## Density of states near the Fermi level and degree of spin polarisation near the Fermi level for crystals that contain vanadium

For 13 crystals that contain vanadium I ran PBEsol calculations in Quantum ESPRESSO. The table shows the resulting density of states near the Fermi level and degree of spin polarisation near the Fermi level. Before these calculations, the geometries had already been relaxed with PBE. The average atomic mass is fixed by the formula, so it doesn't depend on the calculations.

```
crystal,DOS within 0.2 eV of the Fermi level (states/eV per atom),degree of spin polarisation (%),mean atomic mass (u)
Li2VSe2 (P-4m2),0.5,98.99,44.6
VMnP (P4/nmm),0.8,27.35,45.6
Li2VTe2 (P-4m2),0.5,99.98,64.0
VO2 (rutile),0.5,91.15,27.6
TaVS5 (Pm),0.6,18.60,56.0
La3V3Tl2C2 (P-4m2),0.8,29.40,100.2
VNiSi (half-Heusler),1.3,84.97,45.9
HfVC (P3m1),1.1,6.65,80.5
VAu4 (I4/m),1.0,69.53,167.8
V2S5 (Cmmm),0.5,17.74,37.5
VWO4 (Cmmm),0.5,53.59,49.8
Hf2TiVN4 (P2/m),0.4,5.97,64.0
LaTaVO6 (P312),0.7,100.00,51.9
```

In this set, the degree of spin polarisation near the Fermi level and the mean atomic mass don't seem to be connected in any obvious way. Of all the entries, LaTaVO6 comes out with the highest degree of spin polarisation near the Fermi level (100.00 %), while the lowest degree of spin polarisation near the Fermi level belongs to Hf2TiVN4 (5.97 %).